### Minimum direct gaps of crystals of space group P6_3mc

The minimum direct gaps given here for 16 crystals of space group P6_3mc are calculated values (PBEsol, GPAW). Values of the mean atomic mass were obtained from the formula, not from the calculations.

```
crystal    mean atomic mass (u)  minimum direct gap (eV)
GeSiC2                     31.2                     3.53
MgS                        28.2                     3.32
Ca2GeO4                    31.0                     2.90
Li6ZnS4                    21.4                     2.89
SiGe6O8                    39.5                     2.59
CuCSN                      30.4                     2.26
ZnS                        48.7                     2.12
Zn3SeS2                    56.5                     1.56
Al2InN3                    35.1                     1.27
Hg3AsSe4I                 124.4                     1.24
Si2PbC3                    49.9                     1.14
KSnP                       62.9                     0.93
Ga2InP3                    57.9                     0.90
ZnPbS2                     84.2                     0.88
CaAlBiO                    73.0                     0.70
KZnSb                      75.4                     0.32
```

The largest minimum direct gap in the table is found for GeSiC2, with 3.53 eV. The smallest minimum direct gap is that of KZnSb, with 0.32 eV. In general, the minimum direct gap is smaller where the mean atomic mass is higher. One deviation concerns GeSiC2 and Li6ZnS4: with 31.2 u against 21.4 u, GeSiC2 has the higher mean atomic mass, yet its minimum direct gap, 3.53 eV, is larger than the 2.89 eV of Li6ZnS4. Averaged over the 3 crystals that contain germanium, the minimum direct gap is 3.01 eV, while the other crystals give a mean of 1.50 eV.

Calculations of this kind do not establish whether all of these crystals can be synthesized. Some of them exist only as computed structures.